**Calculated maximum shift of a host atom, outward shift of the neighbours, gap between filled and empty levels and defect formation energy of point defects in crystals that contain nitrogen**

For 12 point defects in crystals that contain nitrogen I calculated the maximum shift of a host atom, outward shift of the neighbours, gap between filled and empty levels and defect formation energy with LDA, using VASP, and the following table sets out the results.

| crystal | crystal structure | defect | max. shift of a host atom (Å) | mean outward shift of neighbours (Å) | gap between filled and empty levels (eV) | defect formation energy (eV) |
|---|---|---|---|---|---|---|
| GaAlN2 | P3m1 | Al-on-Ga antisite, cell of 36 atoms | 0.051 | −0.04 | 3.180 | −1.884 |
| SiGe5N8 | I-4 | Si-on-Ge antisite (site 1 of 2), cell of 28 atoms | 0.093 | −0.09 | 2.493 | −2.390 |
| AlN | wurtzite | N-on-Al antisite, cell of 36 atoms | 0.209 | 0.02 | 1.073 | 13.018 |
| AlGaIn2N4 | Pm | In-on-Ga antisite, cell of 32 atoms | 0.171 | 0.16 | 0.990 | 1.416 |
| YScInN3 | P3m1 | Sc-on-In antisite, cell of 24 atoms | 0.057 | −0.05 | 0.831 | −4.259 |
| AlGaIn4N6 | P3m1 | Ga-on-In antisite (site 4 of 4), cell of 36 atoms | 0.190 | −0.16 | 0.415 | −1.302 |
| Sc2AlN3 | Cmcm | Sc-on-Al antisite, cell of 24 atoms | 0.101 | 0.06 | 0.062 | −1.834 |
| InAlN2 | I-42d | N vacancy, cell of 31 atoms | 0.188 | 0.19 | 0.000 | 3.711 |
| Al2Ga3InN6 | Cm | N vacancy (site 5 of 6), cell of 35 atoms | 0.376 | −0.06 | 0.000 | 3.921 |
| Al3InN4 | Pm-3m | Al vacancy, cell of 31 atoms | 0.197 | 0.18 | 0.000 | 5.388 |
| Sc7AlN8 | Cmmm | Sc vacancy (site 2 of 3), cell of 31 atoms | 0.195 | 0.13 | 0.000 | 9.853 |
| GaB2AsN2 | Cm | N vacancy (4-fold site), cell of 35 atoms | 0.365 | 0.30 | 0.000 | 4.402 |

If I compare two crystals from the table, the one with the larger gap between filled and empty levels more often than not has the smaller maximum shift of a host atom. Not every pair fits. For the N-on-Al antisite in AlN and the Sc-on-Al antisite in Sc2AlN3 the gap between filled and empty levels is 1.073 eV and 0.062 eV, the maximum shift of a host atom 0.209 Å and 0.101 Å, so the N-on-Al antisite in AlN has the larger maximum shift of a host atom in spite of its larger gap between filled and empty levels. The defect energies refer to neutral defects, with atoms taken from or given to the pure elements.